### Table of product of resistivity and mean free path and formation energy for crystals of space group F-43m

None of the values in this table are measured. The product of resistivity and mean free path and formation energy of these 8 crystals of space group F-43m come from r2SCAN calculations carried out in the unnamed plane-wave code.

| crystal | resistivity × mean free path (×10⁻¹⁶ Ω m²) | formation energy (eV/atom) |
|---|---|---|
| ZrHfAl4 | 70.26 | −0.560 |
| TiCu4Ir | 11.50 | −0.191 |
| ZrNi4Cu | 11.93 | −0.341 |
| TiAlCuPt | 33.80 | −0.776 |
| InCu4Sn | 13.32 | 0.037 |
| Cu4PdSn | 9.15 | −0.058 |
| ZrZnNi4 | 16.79 | −0.401 |
| TiVIrMo | 27.97 | −0.594 |

Compare product of resistivity and mean free path and formation energy and you find that the larger the product of resistivity and mean free path, the lower the formation energy, in most but not all cases. The tendency does not hold everywhere. Take InCu4Sn and TiCu4Ir: InCu4Sn has the larger product of resistivity and mean free path, 13.32 ×10⁻¹⁶ Ω m² against 11.50 ×10⁻¹⁶ Ω m², but its formation energy of 0.037 eV/atom is higher than the −0.191 eV/atom of TiCu4Ir. The formation energy runs from −0.776 eV/atom for TiAlCuPt up to 0.037 eV/atom for InCu4Sn.